# Calculated ionisation energy and minimum direct gap of films that contain caesium

The table covers 8 films that contain caesium. Each row gives the ionisation energy and minimum direct gap as calculated with LDA in GPAW. These runs start from structures that had already been relaxed with PBEsol.

| crystal | crystal structure | film | ionisation energy (eV) | minimum direct gap (eV) |
|---|---|---|---|---|
| CsKPtC2(11-20) | – | 10 Å, Cs at the surface | 2.248 | 0.9 |
| CsHgSe(001) | – | 7 Å, Cs at the surface | 2.671 | 1.2 |
| CsKZn2P2(11-20) | – | 8 Å, Cs at the surface | 3.175 | 1.1 |
| CsLuS2(11-20) | P6_3/mmc | 9.9 Å | 4.144 | 1.9 |
| CsGaSe3(010) | P2_1/c | 19.2 Å | 4.499 | 1.7 |
| Cs2RbKS6(010) | Cm | 7.6 Å | 4.562 | 1.5 |
| CsInSe3(100) | P2_1/c | 8.0 Å | 4.888 | 1.7 |
| CsTlICl(110) | P4mm | 17.1 Å | 5.098 | 2.5 |

Of all entries, CsTlICl(110) has the highest ionisation energy (5.098 eV), while the ionisation energy of CsKPtC2(11-20) is lowest (2.248 eV). There is a tendency for the minimum direct gap to be larger where the ionisation energy is higher. The trend breaks for Cs2RbKS6(010) and CsLuS2(11-20). Although Cs2RbKS6(010) has the higher ionisation energy of the two (4.562 eV and 4.144 eV), its minimum direct gap is smaller, at 1.5 eV against 1.9 eV.